Table of mean nearest-neighbour distance and formation energy for crystals of space group Cm that contain sulfur

We consider 12 crystals of space group Cm that contain sulfur. Their mean nearest-neighbour distance and formation energy were computed in VASP at the r2SCAN level and are listed below. Unlike the other columns, the mean atomic mass requires no calculation. The formula determines it.

```
crystal         mean nearest-neighbour distance (Å)  mean atomic mass (u)  formation energy (eV/atom)
ZrHfSN2                                      2.2170                    66                     -1.9027
Ti5Se3S                                      2.5357                    56                     -1.2396
Na4SeS5                                      2.4591                    33                     -0.8146
MgCd4HgSe3S3                                 2.5528                    84                     -0.8002
Zn3Cd5Te2Se2S4                               2.4677                    81                     -0.7213
Zn3CdHg2Se3S3                                2.4543                    87                     -0.5970
Zn3Hg5Se4S4                                  2.4932                   103                     -0.4331
Mg2Ge2Te3SeS2                                2.5329                    72                     -0.4236
In2Ge2Te4S                                   2.6902                   102                     -0.1944
Au2HgSnSe3S                                  2.4487                   123                     -0.1739
GeSb2Te2S2                                   2.5541                    91                     -0.0800
Ge2As2Te4S                                   2.5857                    93                      0.0080
```

Crystals with a higher mean atomic mass tend to have a higher formation energy as well. The rule is not strict. Not every pair follows this. Zn3Hg5Se4S4 has a mean atomic mass of 103 u, and GeSb2Te2S2 one of 91 u. The formation energy of Zn3Hg5Se4S4 is lower, however, at -0.4331 eV/atom compared with -0.0800 eV/atom. Consider the 4 crystals that contain germanium. Their mean formation energy is -0.1725 eV/atom. The remaining crystals average -0.8353 eV/atom.